## Crystals of three elements: density, band gap and volume per atom

Table entries give the density, band gap and volume per atom for 7 crystals of three elements. These values come from PBEsol calculations carried out in ABINIT. Mean atomic masses are taken from the formula of each crystal.

| crystal | mean atomic mass (u) | density (g/cm³) | band gap (eV) | volume per atom (Å³) |
|---|---|---|---|---|
| TlSb2P3 (P-6m2) | 90.1 | 5.50 | 0.0 | 27.236 |
| CsSnCl3 (cubic perovskite) | 71.6 | 3.52 | 0.6 | 33.776 |
| Zn4SeS3 (Pm) | 54.6 | 4.54 | 1.8 | 19.968 |
| TiSn3O8 (Cmmm) | 44.3 | 6.29 | 1.8 | 11.704 |
| TiVSi4 (F222) | 35.2 | 4.45 | 0.0 | 13.122 |
| Ti4C3O (Cmmm) | 30.4 | 5.16 | 0.0 | 9.800 |
| AlPO4 (P2_1) | 20.3 | 2.13 | 5.6 | 15.854 |

The volume per atom ranges from 9.800 Å³ for Ti4C3O to 33.776 Å³ for CsSnCl3. The table shows a tendency for the volume per atom to grow as the mean atomic mass grows. TiSn3O8 and AlPO4 run against this tendency. TiSn3O8 has the higher mean atomic mass (44.3 u against 20.3 u), yet its volume per atom is smaller (11.704 Å³ against 15.854 Å³). A mean volume per atom of 11.542 Å³ is found for the 3 crystals that contain titanium. The rest of the table gives a mean of 24.209 Å³.